## Band gaps of crystals that contain lithium, calculated values

I computed the band gaps for 9 crystals that contain lithium with HSE06, using the unnamed code, and collect the results in the following table. I took the crystal structures from earlier relaxations with PBEsol. I obtained the mean atomic mass from the formula of each crystal, not from the calculations.

```
crystal     structure  band gap (eV)  mean atomic mass (u)
KNa2LiO2         I4mm          3.020                    21
Li3InCo2O6       C2/m          4.179                    29
LiCuS        P4_2/mmc          1.813                    34
LiCuHBr          P3m1          2.258                    38
Li2PtO2          Immm          3.572                    48
LiAgS        P4_2/mmc          1.311                    49
Li2AuCl3        P-3m1          2.924                    53
Li3Bi           Fm-3m          0.821                    57
CaLiBi         P4/nmm          1.279                    85
```

- In most cases, the crystal with the larger band gap has the lower mean atomic mass.
- I note an exception in Li2PtO2 and LiCuS: Li2PtO2 has the larger band gap (3.572 eV, against 1.813 eV for LiCuS), while its mean atomic mass of 48 u is higher than the 34 u of LiCuS.
- I average the band gap separately: 3.590 eV for the 3 crystals that contain oxygen, and 1.734 eV for the rest.
- The band gap ranges from 0.821 eV for Li3Bi up to 4.179 eV for Li3InCo2O6.

A calculation of this type does not tell me whether a crystal can be made, and some of those listed exist only on paper.